Calculated density, density of states near the Fermi level and volume per atom of crystals that contain copper

Listed here are 14 crystals that contain copper with their density, density of states near the Fermi level and volume per atom. The values come from calculations with r2SCAN+rVV10, run in VASP.

```
crystal            density (g/cm³)  DOS within 0.2 eV of the Fermi level (states/eV per atom)  volume per atom (Å³)
CuO (Cmce)                     6.7                                                       0.64                 9.918
NiCu2 (I4/mmm)                 9.4                                                       0.60                10.953
CoCu (WC type)                 9.1                                                       0.52                11.158
ZnCuO2 (P4mm)                  5.9                                                       0.21                11.374
Cu3P (P6_3/mmc)                7.4                                                       0.07                12.360
MgCdCu2O4 (P4mm)               5.4                                                       0.23                12.670
Cu2Ag (I4/mmm)                 9.8                                                       0.29                13.300
Cu3Sn (Pmmn)                   9.2                                                       0.26                13.910
TiCu (CsCl type)               6.5                                                       0.55                14.290
CuPd2Sn (Heusler)             10.7                                                       0.36                15.277
CdCu (CsCl type)               9.4                                                       0.25                15.536
CuS2 (R-3m)                    4.4                                                       0.59                16.151
CuAu2Sn (Heusler)             13.7                                                       0.26                17.520
Ta2Cu (P4/mmm)                13.3                                                       0.58                17.675
```

Between Cu3P, at 0.07 states/eV per atom, and CuO, at 0.64 states/eV per atom, lie all other densities of states near the Fermi level of the table. No clear relation between density and density of states near the Fermi level appears in this table.